We calculated the minimum optical phonon frequency, mean nearest-neighbour distance and maximum zone-centre phonon frequency without LO shift of 14 crystals of three elements with MACE-MPA-0, running the calculations in MACE. The table gathers the results.

```
crystal   structure  min. optical phonon at Γ (cm⁻¹)  mean nearest-neighbour distance (Å)  max. phonon at Γ, no LO shift (cm⁻¹)
CaCN2          R-3m                            232.3                                1.551                               2049.59
CdAl2O4        Pnma                           -157.2                                1.846                                811.40
NbGaO4        P-4m2                             77.2                                1.945                                656.08
CdGeN2         P3m1                             67.3                                1.948                                737.70
LaCuO2         R-3m                            112.0                                1.975                                618.41
CdPdO2         Pmna                             39.0                                2.094                                539.73
TaVC           P3m1                            160.2                                2.103                                536.85
Sc5Al3N8       P2/m                           -114.8                                2.109                                681.97
TaMoC2        P-3m1                             94.4                                2.233                                620.04
NbCo6W        P-6m2                            107.1                                2.501                                265.15
TaNbP2           Pc                             97.8                                2.506                                308.62
Co2NiRh        R-3m                             91.1                                2.528                                246.68
TiAl2Mo        Pmmm                             86.0                                2.682                                344.28
GaInBi2        P3m1                             28.8                                2.819                                154.96
```

As a rough rule, crystals with a larger mean nearest-neighbour distance tend to have a lower maximum zone-centre phonon frequency without LO shift. Sc5Al3N8 and LaCuO2 run against this tendency. Sc5Al3N8 has the larger mean nearest-neighbour distance of the two (2.109 Å and 1.975 Å), while its maximum zone-centre phonon frequency without LO shift is higher (681.97 cm⁻¹ and 618.41 cm⁻¹). Splitting the table helps here. Crystals that contain nitrogen, 3 in all, average 1156.42 cm⁻¹ in maximum zone-centre phonon frequency without LO shift, and the rest average 463.84 cm⁻¹. Of all the crystals listed, CaCN2 has the highest maximum zone-centre phonon frequency without LO shift and GaInBi2 the lowest maximum zone-centre phonon frequency without LO shift, with 2049.59 cm⁻¹ and 154.96 cm⁻¹. When you read this table, keep in mind that any phonon frequency listed as negative is really an imaginary frequency. If one appears, the structure is not stable in the form given here.